Table of maximum gap near the Fermi level and distance to the site's neighbours for point defects in crystals that contain oxygen

Using VASP, the maximum gap near the Fermi level and distance to the site's neighbours of 20 point defects in crystals that contain oxygen were calculated with r2SCAN. The results are tabulated below.

| crystal | crystal structure | defect | max. gap near the Fermi level (eV) | mean distance to neighbours (Å) |
|---|---|---|---|---|
| SrTiO3 | cubic perovskite | Sb-doped, cell of 35 atoms | 2.7 | 1.961 |
| In2O3 | R-3c | 25% Ge | 1.2 | 1.971 |
| SrHfO3 | cubic perovskite | Ti-doped, cell of 40 atoms | 3.4 | 1.987 |
| Na3SbO4 | P2/c | 6.25% N | 1.4 | 2.019 |
| ZrGe3O8 | Immm | Hf-doped, cell of 24 atoms | 2.4 | 2.047 |
| LiTaO3 | R3c | Zn-doped, cell of 40 atoms | 2.6 | 2.064 |
| ScTaO4 | P2/c | Zr-doped, cell of 24 atoms | 4.4 | 2.122 |
| Mg5ZnO6 | C2/m | 10% Cu | 2.0 | 2.124 |
| MgO | rock salt | Zn-doped, cell of 54 atoms | 5.3 | 2.127 |
| YAlO3 | R32 | Hf-doped, cell of 40 atoms | 3.9 | 2.139 |
| SnSiO4 | P-42_1m | Bi-doped, cell of 24 atoms | 1.4 | 2.162 |
| Mg4Zn3O7 | R3m | 8.33% Ag | 1.7 | 2.260 |
| Zr3HfO8 | I-42m | 16.7% Y | 4.5 | 2.261 |
| ZnSnO3 | R32 | Bi-doped, cell of 40 atoms | 1.4 | 2.340 |
| TaAlO4 | Pbcn | 6.25% Cl | 3.7 | 2.376 |
| Li3NbO4 | I-43m | P-doped, cell of 32 atoms | 1.7 | 2.434 |
| Na2SO4 | Fddd | Ag-doped, cell of 28 atoms | 4.1 | 2.499 |
| Ca3GeO | Pm-3m | Se-doped, cell of 40 atoms | 0.3 | 2.603 |
| BaAlBO3F2 | P-62c | 25% La | 6.9 | 2.826 |
| Na6BrClO2 | Fm-3m | I-doped, cell of 40 atoms | 2.7 | 3.234 |

Within this set, the maximum gap near the Fermi level and the distance to the site's neighbours vary without a clear connection.